## Computed minimum direct gap, ionisation energy and electron affinity for a set of films with (001) faces

This table contains 15 films with (001) faces. For each, the minimum direct gap, ionisation energy and electron affinity were calculated with WC in GPAW. Structural relaxation was done in advance, with PBE.

| crystal | crystal structure | film | minimum direct gap (eV) | ionisation energy (eV) | electron affinity (eV) |
|---|---|---|---|---|---|
| SiO2(001) | P4_12_12 | 5.3 Å | 3.666 | 7.74 | 4.1 |
| HfTiO4(001) | P2_1/c | 10.4 Å | 2.525 | 6.62 | 4.1 |
| LiAlO2(001) | P4_12_12 | 7.9 Å | 3.733 | 6.30 | 2.6 |
| Mg3Si3S2O7(001) | – | 7 Å, S at the surface | 1.714 | 6.01 | 4.3 |
| TaAlO4(001) | C2/m | 18.6 Å | 3.868 | 6.91 | 3.1 |
| Si(001) | diamond | 5.5 Å, H-capped | 1.959 | 5.37 | 3.4 |
| KNaSe(001) | Pnma | 8.8 Å | 1.819 | 3.33 | 1.5 |
| PbSe(001) | rock salt | 18.6 Å | 0.769 | 4.60 | 3.8 |
| MgTi2O5(001) | Cmcm | 5.1 Å | 2.959 | 6.06 | 3.5 |
| BiF3(001) | Pnma | 7.6 Å | 4.271 | 7.33 | 3.1 |
| MgSiO3(001) | – | 7 Å, O at the surface | 3.292 | 6.69 | 3.4 |
| Ti3Se2O4(001) | – | 7 Å, Se at the surface | 0.542 | 6.17 | 5.6 |
| Mg3Si3Se2O7(001) | – | 7 Å, Se at the surface | 1.021 | 4.93 | 4.0 |
| MgF2(001) | rutile | 4.6 Å | 5.792 | 7.58 | 1.8 |
| TiO2(001) | – | 7 Å, O at the surface | 1.732 | 6.30 | 4.9 |

MgF2(001) shows the largest minimum direct gap in the table, 5.792 eV. The smallest minimum direct gap, 0.542 eV, belongs to Ti3Se2O4(001). As a tendency, the crystals with the higher ionisation energies also have the larger minimum direct gaps. Compared with KNaSe(001), Ti3Se2O4(001) has a higher ionisation energy (6.17 eV against 3.33 eV) but a minimum direct gap that is smaller (0.542 eV against 1.819 eV). This pair runs against the tendency.